### Computed change in volume per atom, maximum gap near the Fermi level and distance to the site's neighbours for point defects in crystals that contain tin

For 10 point defects in crystals that contain tin, we calculate the change in volume per atom, maximum gap near the Fermi level and distance to the site's neighbours with PBEsol, running the calculations in Quantum ESPRESSO 7.5, and collect the results in the table below.

```
crystal     crystal structure                                          defect  change in volume (%)  max. gap near the Fermi level (eV)  mean distance to neighbours (Å)
Si4SnC5                  P3m1                                           20% N                 −1.31                               0.297                             1.90
Cu2ZnSnS4                 I-4                      Se-doped, cell of 40 atoms                 −0.18                               0.374                             2.47
SrSnF4                   R-3m                       H-doped, cell of 24 atoms                 −0.12                               2.658                             2.45
SnC                    P6_3mc                      In-doped, cell of 32 atoms                  0.17                               0.803                             2.21
HfSnO4                   Cmmm  6.25% F, +3% biaxial strain in the (001) plane                  1.35                               2.009                             2.24
SnO2                 I4_1/amd                       F-doped, cell of 30 atoms                  2.39                               1.107                             2.26
Si3SnO8                  Pmmm                      Sb-doped, cell of 36 atoms                  5.64                               2.000                             2.03
Si2Ge3SnN8               Imm2                      Bi-doped, cell of 28 atoms                  6.72                               0.549                             2.25
SiSn3O8                  Cmmm                      Cl-doped, cell of 24 atoms                  8.45                               0.723                             2.39
Ba2TiSnO6                P4mm                                         16.7% F                  9.71                               1.632                             2.24
```

In these crystals, the maximum gap near the Fermi level does not follow the distance to the site's neighbours in any clear way. Among the crystals, 4 contain silicon. Their mean distance to the site's neighbours is 2.14 Å, against 2.31 Å for all the others.